Calculations with PBEsol, carried out in GPAW, give the density of states near the Fermi level, substitution energy and change in volume per atom of the 6 point defects in crystals that contain aluminium listed below.

| crystal | crystal structure | defect | DOS within 0.4 eV of the Fermi level (states/eV per atom) | substitution energy (eV) | change in volume (%) |
|---|---|---|---|---|---|
| AlCu | WC type | Co-doped, cell of 36 atoms | 0.22 | -0.762 | -0.770 |
| Al2Cu | CdI2 type | Zn-doped, cell of 27 atoms | 0.27 | 0.203 | -0.673 |
| Al5CuW2 | P4/mmm | In-doped, cell of 32 atoms | 0.17 | 1.223 | 1.282 |
| TiNbAl10 | P312 | Sn-doped, cell of 36 atoms | 0.58 | 0.391 | 1.420 |
| Al | I4/mmm | Pb-doped, cell of 36 atoms | 0.43 | 1.345 | 2.808 |
| AlB2 | P6/mmm | Hg-doped, cell of 24 atoms | 0.15 | 3.692 | 5.251 |

In most cases, a crystal with a higher substitution energy also has a larger change in volume per atom. In-doped Al5CuW2 and Sn-doped TiNbAl10 run against this tendency: the substitution energy of In-doped Al5CuW2 is higher (1.223 eV against 0.391 eV), yet its change in volume per atom is smaller (1.282 % against 1.420 %). The 3 crystals that contain copper have a mean substitution energy of 0.221 eV, the others one of 1.809 eV.

The defects are neutral, and their energies are for atoms exchanged with the pure elements.